Results for films that contain sulfur: minimum direct gap and mean nearest-neighbour distance

The table lists 16 films that contain sulfur with their minimum direct gap and mean nearest-neighbour distance. All values were calculated with PBE in VASP 6.6.1.

\begin{tabular}{lrrrr}
\hline
crystal & crystal structure & film & minimum direct gap (eV) & mean nearest-neighbour distance (Å) \\
\hline
Cd3Hg3Te2S4(11-20) & – & 7 Å, S at the surface & 0.6 & 2.64 \\
Zn4TeS3(10-10) & – & 13 Å, Te at the surface & 0.8 & 2.37 \\
La2SnS5(100) & Pbam & 7.9 Å & 1.0 & 2.69 \\
TiTl2As2S6(10-10) & P-3 & 5.7 Å & 1.0 & 2.44 \\
As2Te2S(010) & C2/m & 3.9 Å & 1.0 & 2.50 \\
Pb2SeS(110) & P4/mmm & 12.0 Å & 1.1 & 2.81 \\
Cd2HgSeS2(11-20) & P3m1 & 8.5 Å & 1.2 & 2.53 \\
Cd3HgSe2S2(010) & Cm & 8.6 Å & 1.3 & 2.56 \\
CdPbSeS(10-10) & P6\_3mc & 10.7 Å & 1.5 & 2.68 \\
MgCdS2(11-20) & R-3m & 3.8 Å & 1.6 & 2.43 \\
CdS(11-20) & – & 8 Å, S at the surface & 1.8 & 2.51 \\
BaS(001) & rock salt & 16.1 Å & 2.1 & 3.16 \\
K2S(111) & antifluorite & 12.9 Å & 2.1 & 3.23 \\
SrS(110) & rock salt & 12.8 Å & 2.2 & 2.93 \\
Mg2SeS(11-20) & R3m & 6.2 Å & 2.7 & 2.44 \\
Zn2SeS(11-20) & P3m1 & 3.9 Å & 2.9 & 2.30 \\
\hline
\end{tabular}

- The minimum direct gap ranges from 0.6 eV for Cd3Hg3Te2S4(11-20) to 2.9 eV for Zn2SeS(11-20).
- Across these crystals, the minimum direct gap says little about the mean nearest-neighbour distance.
- The mean minimum direct gap is 0.8 eV for the 3 crystals that contain tellurium, and 1.7 eV for the others.